This entry gives the calculated density, mean nearest-neighbour distance and formation energy for 14 crystals that contain aluminium, obtained with PBE in VASP. The formula gives the mean atomic mass directly. It is not an outcome of the calculations.

```json
[
  {"crystal": "AlInHg", "structure": "half-Heusler", "density (g/cm³)": 7.51, "mean nearest-neighbour distance (Å)": 2.91, "mean atomic mass (u)": 114, "formation energy (eV/atom)": 0.1662},
  {"crystal": "AlGaIn8As8P2", "structure": "Pm", "density (g/cm³)": 5.00, "mean nearest-neighbour distance (Å)": 2.59, "mean atomic mass (u)": 84, "formation energy (eV/atom)": -0.2519},
  {"crystal": "AlGa2Sb2P", "structure": "Imm2", "density (g/cm³)": 4.57, "mean nearest-neighbour distance (Å)": 2.56, "mean atomic mass (u)": 73, "formation energy (eV/atom)": -0.2210},
  {"crystal": "TiAlRu2", "structure": "P4/mmm", "density (g/cm³)": 8.16, "mean nearest-neighbour distance (Å)": 2.63, "mean atomic mass (u)": 69, "formation energy (eV/atom)": -0.7273},
  {"crystal": "AlGaIn2P4", "structure": "Cm", "density (g/cm³)": 3.98, "mean nearest-neighbour distance (Å)": 2.43, "mean atomic mass (u)": 56, "formation energy (eV/atom)": -0.3502},
  {"crystal": "Ta2Al3C4", "structure": "P6_3/mmc", "density (g/cm³)": 8.02, "mean nearest-neighbour distance (Å)": 2.06, "mean atomic mass (u)": 55, "formation energy (eV/atom)": -0.3075},
  {"crystal": "Zr3AlC2", "structure": "P6_3/mmc", "density (g/cm³)": 5.60, "mean nearest-neighbour distance (Å)": 2.42, "mean atomic mass (u)": 54, "formation energy (eV/atom)": -0.8058},
  {"crystal": "Al5In2", "structure": "R-3m", "density (g/cm³)": 4.36, "mean nearest-neighbour distance (Å)": 2.89, "mean atomic mass (u)": 52, "formation energy (eV/atom)": 0.1413},
  {"crystal": "Rb6ScAlO6", "structure": "Cm", "density (g/cm³)": 3.74, "mean nearest-neighbour distance (Å)": 2.28, "mean atomic mass (u)": 49, "formation energy (eV/atom)": -1.9558},
  {"crystal": "Al5As4P", "structure": "R3m", "density (g/cm³)": 3.36, "mean nearest-neighbour distance (Å)": 2.45, "mean atomic mass (u)": 47, "formation energy (eV/atom)": -0.5111},
  {"crystal": "AlGa3In2N6", "structure": "Cm", "density (g/cm³)": 5.89, "mean nearest-neighbour distance (Å)": 1.97, "mean atomic mass (u)": 46, "formation energy (eV/atom)": -0.3952},
  {"crystal": "LaY2Al3O9", "structure": "P-3m1", "density (g/cm³)": 5.69, "mean nearest-neighbour distance (Å)": 2.01, "mean atomic mass (u)": 36, "formation energy (eV/atom)": -3.2371},
  {"crystal": "Al2GaBP4", "structure": "Pm", "density (g/cm³)": 2.92, "mean nearest-neighbour distance (Å)": 2.19, "mean atomic mass (u)": 32, "formation energy (eV/atom)": -0.3611},
  {"crystal": "Al5Ni", "structure": "Cmmm", "density (g/cm³)": 3.58, "mean nearest-neighbour distance (Å)": 2.70, "mean atomic mass (u)": 32, "formation energy (eV/atom)": -0.1513}
]
```

No crystal here exceeds AlInHg in formation energy (0.1662 eV/atom), and none falls below LaY2Al3O9 (-3.2371 eV/atom). A larger mean nearest-neighbour distance generally goes along with a higher formation energy in this table, although the trend is not strict.

TiAlRu2 runs against this trend. Its mean nearest-neighbour distance is larger than that of Ta2Al3C4 (2.63 Å against 2.06 Å), yet its formation energy is lower (-0.7273 eV/atom against -0.3075 eV/atom). Likewise, Rb6ScAlO6 has a larger mean nearest-neighbour distance than AlGa3In2N6 (2.28 Å against 1.97 Å) and still a lower formation energy (-1.9558 eV/atom against -0.3952 eV/atom).